# Density and density of states near the Fermi level of crystals of space group Pm that contain silicon: calculated values

Listed below are 9 crystals of space group Pm that contain silicon with their density and density of states near the Fermi level, calculated in GPAW at the PBEsol level.

| crystal | density (g/cm³) | DOS within 0.2 eV of the Fermi level (states/eV per atom) |
|---|---|---|
| Ti2NiWSi4 | 6.8 | 0.5 |
| ZrPt3Si4 | 10.3 | 0.5 |
| TiNb2PdSi4 | 6.3 | 0.4 |
| Si3Ge2SnC2 | 5.0 | 0.2 |
| ZrHf3Si2Ge2 | 9.9 | 0.3 |
| ZrTiSiGe | 6.0 | 0.3 |
| TaNiSiGe | 9.9 | 0.4 |
| Zr2TiPdSi4 | 5.8 | 0.6 |
| NiPdPt2Si2Ge2 | 10.6 | 0.3 |

The density is highest for NiPdPt2Si2Ge2, at 10.6 g/cm³, and lowest for Si3Ge2SnC2, at 5.0 g/cm³. The table shows no clear relation between the density and the density of states near the Fermi level. For the 4 crystals that contain titanium, the mean density is 6.2 g/cm³. The remaining entries average 9.1 g/cm³.

Not all of these crystals are necessarily possible to make. Calculations of this type cannot decide that, and some exist only on paper.